The table holds calculated maximum shift of a host atom, outward shift of the neighbours and maximum gap near the Fermi level. It covers 12 point defects in crystals that contain indium. The method is r2SCAN, and the program is VASP 6.6.1.

```
crystal     crystal structure                                                       defect  max. shift of a host atom (Å)  mean outward shift of neighbours (Å)  max. gap near the Fermi level (eV)
Mg3In2SiO8                 Cm                   In vacancy (site 1 of 2), cell of 27 atoms                            0.3                                  0.16                               2.316
MgAlInO4                 Imma                                 Mg vacancy, cell of 27 atoms                            0.2                                  0.16                               2.274
ScZnInO4                  R3m                                 In vacancy, cell of 27 atoms                            0.4                                  0.28                               2.064
InAlN2                   P3m1          N vacancy (next to 1 Al and 3 In), cell of 35 atoms                            0.2                                 -0.07                               2.012
Al5InN6                    Cm                    N vacancy (site 3 of 6), cell of 35 atoms                            0.1                                  0.02                               1.946
GaInO3                    R3c                                 Ga vacancy, cell of 39 atoms                            0.3                                  0.20                               1.816
AlGa2InP4                Amm2                          In-on-Al antisite, cell of 32 atoms                            0.1                                  0.14                               1.559
AlIn4AsP4                 R3m            Al-on-In antisite (site 3 of 4), cell of 30 atoms                            0.2                                 -0.14                               1.009
Al2InSbAs2               Imm2  Al-on-As antisite (next to 2 Al and 2 In), cell of 30 atoms                            0.1                                  0.03                               0.846
InAgSe2                 I-42d                          Ag-on-Se antisite, cell of 32 atoms                            0.5                                  0.09                               0.610
Ga3In3As5P               Pmm2                   As vacancy (site 2 of 3), cell of 23 atoms                            0.6                                 -0.11                               0.365
Al3In2As5                 R3m                   As vacancy (site 1 of 5), cell of 29 atoms                            0.4                                 -0.18                               0.330
```

The maximum gap near the Fermi level ranges from 0.330 eV for the As vacancy in Al3In2As5 to 2.316 eV for the In vacancy in Mg3In2SiO8. Where the maximum gap near the Fermi level is larger, the outward shift of the neighbours is usually larger too. The N vacancy in InAlN2 and the In-on-Al antisite in AlGa2InP4 are one exception to this. The maximum gap near the Fermi level of the N vacancy in InAlN2 is larger (2.012 eV against 1.559 eV). Its outward shift of the neighbours is smaller (-0.07 Å against 0.14 Å). A further case runs against the tendency. For the In vacancy in Mg3In2SiO8, the maximum gap near the Fermi level is 2.316 eV, and for the In vacancy in ScZnInO4 it is 2.064 eV. The outward shift of the neighbours of the In vacancy in Mg3In2SiO8 is smaller, at 0.16 Å compared to 0.28 Å for the In vacancy in ScZnInO4. The mean maximum gap near the Fermi level is 0.637 eV for the 4 crystals that contain arsenic. For the remaining crystals it is 1.825 eV.